A comparison of change in volume per atom and distance to the site's neighbours across point defects in crystals that contain phosphorus

The table below lists the change in volume per atom and distance to the site's neighbours of 11 point defects in crystals that contain phosphorus, as calculated with PET-OMat-S+D3(BJ) in UPET.

| crystal | crystal structure | defect | change in volume (%) | mean distance to neighbours (Å) |
|---|---|---|---|---|
| CrPO4 | Cmcm | 25% Sn | 4.84 | 1.93 |
| AlBP2 | R3m | Ge-doped, cell of 28 atoms | 3.75 | 2.38 |
| BP | wurtzite | Ga-doped, cell of 36 atoms | 3.56 | 2.21 |
| Ga3SbP2 | P3m1 | 16.7% Cd | 3.34 | 2.53 |
| Au2P3 | C2/m | 5.56% Te | 3.14 | 2.58 |
| Ga2AsP | P3m1 | 25% S | 1.60 | 2.48 |
| AlB3P4 | P-4m2 | 6.25% Se | 1.36 | 2.12 |
| BaSnP2O8 | C2/m | 12.5% Si | 1.06 | 1.64 |
| GaAlP2 | R3m | As-doped, +4.5% biaxial strain in the (0001) plane, cell of 28 atoms | 0.38 | 2.49 |
| FePS | P2_1/c | Mn-doped, cell of 36 atoms | 0.34 | 2.22 |
| In5As4P | Cm | 20% Zn | -5.53 | 2.43 |

At the extremes of the table are Au2P3 with 5.56% Te, whose distance to the site's neighbours of 2.58 Å is the largest distance to the site's neighbours listed, and BaSnP2O8 with 12.5% Si, whose distance to the site's neighbours of 1.64 Å is the smallest distance to the site's neighbours. Comparing the change in volume per atom with the distance to the site's neighbours across the table reveals no consistent pattern. A mean distance to the site's neighbours of 2.50 Å is found for the 3 crystals that contain gallium, as against 2.19 Å for the rest of the table.